## Calculated minimum optical phonon frequency and elastic constant C12 for crystals that contain gallium

The minimum optical phonon frequency and elastic constant C12 in the following table were computed in tblite 0.8.0 with GFN1-xTB, for 6 crystals that contain gallium.

```
crystal            min. optical phonon at Γ (cm⁻¹)  C12 (GPa)
Ga3In3AsP5 (P3m1)                            22.03         49
Ga5InAs3P3 (P3m1)                            29.88         48
Al2GaAs3 (P3m1)                              43.25         45
Ga2InAsP2 (I-4m2)                            61.41         37
Ga7SbAs6 (I-4m2)                             28.31         29
ScGa3N4 (Pm-3m)                             104.53         13
```

The minimum optical phonon frequency ranges from 22.03 cm⁻¹ for Ga3In3AsP5 to 104.53 cm⁻¹ for ScGa3N4. Looking down the columns, the crystals with the higher elastic constant C12 usually have the lower minimum optical phonon frequency. This does not hold for Al2GaAs3 and Ga7SbAs6. Although Al2GaAs3 has a higher elastic constant C12, 45 GPa against 29 GPa, its minimum optical phonon frequency of 43.25 cm⁻¹ is higher than the 28.31 cm⁻¹ of Ga7SbAs6.